## Point defects in crystals that contain nitrogen compared by maximum gap near the Fermi level and maximum atomic spin moment

The table lists the maximum gap near the Fermi level and maximum atomic spin moment of 16 point defects in crystals that contain nitrogen. All values were calculated with r2SCAN in GPAW. All geometries had been optimized with PBEsol before this work.

```
crystal    crystal structure                                                               defect  max. gap near the Fermi level (eV)  max. spin moment of an atom (μB)
GaInN2                 P-4m2                                         In vacancy, cell of 31 atoms                                 0.2                               0.3
AlGa4InN6                 Cm                                     N interstitial, cell of 37 atoms                                 0.5                               0.3
LaBN2                    P-1                                     B interstitial, cell of 25 atoms                                 0.6                               0.1
Ge3N4                  I-43d                                          N vacancy, cell of 27 atoms                                 1.0                               0.1
SiGe5N8                  I-4                           Ge vacancy (site 2 of 2), cell of 27 atoms                                 1.3                               0.3
GaN                 wurtzite                                         Ga vacancy, cell of 35 atoms                                 1.5                               0.3
Hf3N4                  Fd-3m                             far pair of Al dopants, cell of 28 atoms                                 1.5                               0.1
AlGa5N6                   Cm                           Ga vacancy (site 4 of 5), cell of 35 atoms                                 1.7                               0.3
Si3Ge3N8                R-3m                           Ge vacancy (4-fold site), cell of 27 atoms                                 1.8                               0.3
GaAlN2                  C222  Hg-doped, −1.5% biaxial strain in the (110) plane, cell of 32 atoms                                 2.2                               0.1
AlB2N3                  P3m1                                                               25% Si                                 2.4                               0.2
Al2Ga3N5                  Cm                                           Cd-doped, cell of 30 atoms                                 2.6                               0.1
GaAl3N4                P-43m                                          N vacancy, cell of 31 atoms                                 2.6                               0.2
Si5GeN8                  I-4                           Si vacancy (site 2 of 2), cell of 27 atoms                                 2.6                               0.3
Si2N2O                Cmc2_1                                                                25% P                                 3.2                               0.3
Si3N4                  I-43d                                            B-doped, cell of 28 atoms                                 4.2                               0.0
```

The largest maximum gap near the Fermi level in the table belongs to B-doped Si3N4 (4.2 eV). The smallest maximum gap near the Fermi level belongs to the In vacancy in GaInN2 (0.2 eV). In this table, maximum gap near the Fermi level and maximum atomic spin moment show no clear relation. For the 5 crystals that contain silicon, the maximum gap near the Fermi level averages 2.6 eV. The remaining crystals average 1.5 eV.